Table of minimum direct gap, electron affinity and ionisation energy for films with (11-20) faces that contain carbon

The table lists 16 films with (11-20) faces that contain carbon with their minimum direct gap, electron affinity and ionisation energy. All values were calculated with HSE06 in VASP. The crystal structures had been relaxed with PBE before these calculations.

| crystal | crystal structure | film | minimum direct gap (eV) | electron affinity (eV) | ionisation energy (eV) |
|---|---|---|---|---|---|
| Mg2Sn2TeSeC2(11-20) | – | 8 Å, Se at the surface | 0.5 | 4.5 | 4.84 |
| SiPbC2(11-20) | P3m1 | 5.1 Å | 0.9 | 4.2 | 4.96 |
| SiGeSn3C3(11-20) | R3m | 3.6 Å | 0.5 | 4.1 | 4.60 |
| In2TeC(11-20) | R3m | 8.0 Å | 1.2 | 4.1 | 5.25 |
| SiSnC2(11-20) | P6_3mc | 8.4 Å | 1.1 | 4.1 | 5.16 |
| TiSiC2(11-20) | P3m1 | 4.8 Å | 0.8 | 3.9 | 4.44 |
| Al4TeSeC2(11-20) | – | 7 Å, Se at the surface | 1.7 | 3.8 | 5.42 |
| Al2TeC(11-20) | – | 7 Å, Te at the surface | 1.6 | 3.6 | 5.14 |
| Al2CS(11-20) | R3m | 6.9 Å | 2.0 | 3.4 | 5.32 |
| Al4C3(11-20) | R-3m | 6.7 Å | 2.5 | 3.0 | 5.24 |
| BaCd2TeC(11-20) | P3m1 | 8.8 Å | 1.2 | 3.0 | 4.19 |
| ZrSiC2(11-20) | P6_3mc | 8.3 Å | 1.8 | 2.4 | 4.08 |
| SnC(11-20) | wurtzite | 5.4 Å, H-capped | 4.0 | 1.7 | 5.55 |
| KCaCO3F(11-20) | P-6m2 | 7.7 Å | 5.4 | 1.6 | 6.96 |
| Rb2PdC2(11-20) | P-3m1 | 10.9 Å | 2.1 | 1.2 | 2.92 |
| Cs2PdC2(11-20) | P-3m1 | 5.8 Å | 1.4 | 0.8 | 2.02 |

The largest value of the electron affinity is 4.5 eV, for Mg2Sn2TeSeC2(11-20). The smallest is 0.8 eV, for Cs2PdC2(11-20). As a rule, a larger minimum direct gap comes with a smaller electron affinity. The trend is clear but not strict. Al4C3(11-20) and Cs2PdC2(11-20) form an exception. The minimum direct gap of Al4C3(11-20) is 2.5 eV, against 1.4 eV for Cs2PdC2(11-20). The electron affinity of Al4C3(11-20) is 3.0 eV, which is larger than the 0.8 eV of Cs2PdC2(11-20).